For 7 silicon-doped crystals that contain antimony, we calculated the maximum gap near the Fermi level, distance to the site's neighbours and change in volume per atom with LDA, using VASP 6.6.1. The results are collected in the table below.

```
crystal	crystal structure	defect	max. gap near the Fermi level (eV)	mean distance to neighbours (Å)	change in volume (%)
GaAlSb2	R3m	Si-doped, cell of 28 atoms	0.20	2.62	0.64
Al3SbAsP	P3m1	Si-doped, cell of 24 atoms	0.44	2.41	0.50
Al5GaSb6	P3m1	Si-doped, cell of 36 atoms	0.46	2.63	0.12
Al2SbAs	R3m	Si-doped, +1.5% biaxial strain in the (0001) plane, cell of 28 atoms	0.52	2.53	-0.67
B3SbAs2	P3m1	Si-doped, cell of 24 atoms	0.61	2.05	-0.67
Al4InSbAs4	Imm2	Si-doped, cell of 30 atoms	0.66	2.51	-0.24
Al3GaSb4	P-4m2	Si-doped, cell of 32 atoms	0.79	2.43	-1.63
```

Si-doped GaAlSb2 has the largest change in volume per atom in the table, 0.64 %, and Si-doped Al3GaSb4 the smallest, −1.63 %. As a rule, the change in volume per atom tends to be smaller where the maximum gap near the Fermi level is larger. Against the tendency, the change in volume per atom of Si-doped Al4InSbAs4 is larger than that of Si-doped Al2SbAs (−0.24 % against −0.67 %), even though Si-doped Al4InSbAs4 has the larger maximum gap near the Fermi level (0.66 eV against 0.52 eV).